Summary of electron affinity and minimum direct gap across films that contain chlorine

This table holds electron affinity and minimum direct gap of 12 films that contain chlorine, each computed with HSE06@PBE using GPAW. Structures were relaxed beforehand with PBEsol.

```
crystal          crystal structure                    film  electron affinity (eV)  minimum direct gap (eV)
AgBi2S3Cl(010)              P2_1/m                   6.0 Å                     4.2                    1.917
BiSeCl(001)                   Pnma                   7.5 Å                     3.8                    2.602
CdBiS2Cl(001)                 Pnma                  18.8 Å                     3.8                    1.862
PbCl2(100)                    Pnma                  15.1 Å                     2.6                    3.926
Na3YCl6(11-20)                 R-3                  14.1 Å                     2.0                    6.073
KNaCl2(110)                      –  9 Å, Na at the surface                     1.9                    5.444
BaCl2(10-10)                 P-62m                  13.9 Å                     1.8                    6.060
Cs5RbCl6(10-10)              P-3m1                   8.4 Å                     1.7                    4.729
BaSrCl4(101)                P4/mmm                   8.2 Å                     1.6                    6.507
K2MgCl4(100)                I4/mmm                   9.8 Å                     1.4                    6.246
CaCl2(110)                fluorite                   9.4 Å                     1.4                    5.893
BaSrH2Cl2(100)                   –  9 Å, Sr at the surface                     1.2                    5.224
```

Where the minimum direct gap is larger, the electron affinity is smaller in most cases. Na3YCl6(11-20) and BaSrH2Cl2(100) run against this: Na3YCl6(11-20) has the larger minimum direct gap (6.073 eV against 5.224 eV), yet its electron affinity is larger, 2.0 eV against 1.2 eV. Cs5RbCl6(10-10) and KNaCl2(110) give one more exception. Although the minimum direct gap of KNaCl2(110) is larger (5.444 eV compared with 4.729 eV), the electron affinity of KNaCl2(110) is larger: 1.9 eV compared with 1.7 eV for Cs5RbCl6(10-10). AgBi2S3Cl(010) has the largest electron affinity (4.2 eV), BaSrH2Cl2(100) the smallest (1.2 eV).